The table below lists the ionisation energy, minimum direct gap and electron affinity I have calculated so far for 14 films that contain silicon, using PBE+D3 in CP2K. Before these calculations, the structures had been relaxed with PBE.

```
crystal          crystal structure                    film  ionisation energy (eV)  minimum direct gap (eV)  electron affinity (eV)
SnSiO4(100)                P-42_1m                   9.1 Å                     7.5                      1.8                    5.70
SiGeO4(001)                   P2_1                   7.1 Å                     8.2                      2.8                    5.33
ZnSiAsP(11-20)                 R3m                   3.9 Å                     4.9                      0.6                    4.42
Si5S2O8(001)                     –   9 Å, S at the surface                     7.1                      2.9                    4.24
SiO2(010)                   Pna2_1                   7.1 Å                     8.1                      3.9                    4.24
Si2GeC(110)                 Pmc2_1                  15.1 Å                     4.9                      0.7                    4.22
Si5Se2O8(001)                    –  9 Å, Se at the surface                     6.4                      2.4                    4.06
Si5Te2O8(001)                    –  9 Å, Te at the surface                     5.6                      1.6                    4.05
SrAl2Si2(10-11)              P-3m1                   6.5 Å                     4.3                      0.2                    4.04
Si3N4(0001)                 P6_3/m                   7.3 Å                     5.9                      2.0                    3.97
Li4SiGeS6(010)                  Cm                   5.9 Å                     5.8                      2.5                    3.43
Si2CN4(100)                   Aea2                   5.5 Å                     6.6                      3.7                    3.01
SiCO4(010)                      Cc                   7.8 Å                     8.5                      5.6                    2.95
SiC(10-10)                wurtzite         5.4 Å, H-capped                     5.1                      3.6                    1.48
```

I see a general tendency for a higher ionisation energy to go with a larger minimum direct gap. I note an exception in SnSiO4(100) compared with SiC(10-10): its ionisation energy is higher (7.5 eV versus 5.1 eV), while its minimum direct gap is smaller (1.8 eV versus 3.6 eV). I also found SiGeO4(001) and Si2CN4(100) to go against the trend. The ionisation energy of SiGeO4(001) is higher, at 8.2 eV compared with 6.6 eV for Si2CN4(100), but its minimum direct gap is smaller, at 2.8 eV against 3.7 eV. Among these results, SrAl2Si2(10-11) has the lowest ionisation energy (4.3 eV) and SiCO4(010) the highest ionisation energy (8.5 eV). The 7 crystals that contain oxygen have a mean ionisation energy of 7.3 eV, while the others average 5.4 eV.